# Films with (001) faces, computed mean nearest-neighbour distance and surface energy

The table lists the mean nearest-neighbour distance and surface energy of 10 films with (001) faces, calculated with MACE-MPA-0 in MACE 0.3.16.

\begin{tabular}{lrrrr}
\hline
crystal & crystal structure & film & mean nearest-neighbour distance (Å) & surface energy (J/m²) \\
\hline
NiB(001) & Cmcm & 5.9 Å & 1.944 & 2.7 \\
CoIrSiGe(001) & P2\_1 & 9.5 Å & 2.377 & 1.8 \\
FeCo(001) & Imma & 12.1 Å & 2.439 & 2.3 \\
Ni2Cu3(001) & Immm & 18.6 Å & 2.505 & 1.6 \\
HfTiO4(001) & P2/c & 10.1 Å & 1.963 & 1.1 \\
MgGeO3(001) & Pnma & 7.4 Å & 1.918 & 1.2 \\
NiPd3(001) & C2/c & 4.4 Å & 2.611 & 1.4 \\
In2O3(001) & C2/m & 6.6 Å & 2.187 & 0.7 \\
AlCu5(001) & P2/m & 6.3 Å & 2.562 & 1.3 \\
TaC(001) & rock salt & 6.7 Å & 2.171 & 2.0 \\
\hline
\end{tabular}

Sorting by the mean nearest-neighbour distance gives no recognizable order in the surface energy. The highest surface energy belongs to NiB(001), at 2.7 J/m². The lowest surface energy belongs to In2O3(001), at 0.7 J/m².